# Crystals of space group P2/c that contain oxygen: lattice parameter a, density and band gap

Calculations with BLYP in SIESTA supplied the lattice parameter a, density and band gap shown for the 6 crystals of space group P2/c that contain oxygen in this table.

```
crystal   a (Å)  density (g/cm³)  band gap (eV)
ZrTiO4   5.5598             4.15           2.66
HfTiO4   5.5438             6.03           2.73
LaTaO4   5.3983             7.29           3.79
ScTaO4   4.8635             6.55           3.86
YTaO4    5.1928             7.09           3.93
LuTaO4   5.0734             8.86           4.17
```

On the whole, the lattice parameter a runs against the band gap. Where the band gap is larger, the lattice parameter a is usually smaller. Among the crystals that break the pattern are YTaO4 and ScTaO4, where a larger band gap for YTaO4 (3.93 eV against 3.86 eV) goes with a larger lattice parameter a (5.1928 Å against 4.8635 Å). For ScTaO4 4.8635 Å, YTaO4 5.1928 Å, LaTaO4 5.3983 Å, the lattice parameter a climbs at every step as the changing element moves further down its group. The largest lattice parameter a in the set belongs to ZrTiO4 (5.5598 Å), and the smallest belongs to ScTaO4 (4.8635 Å).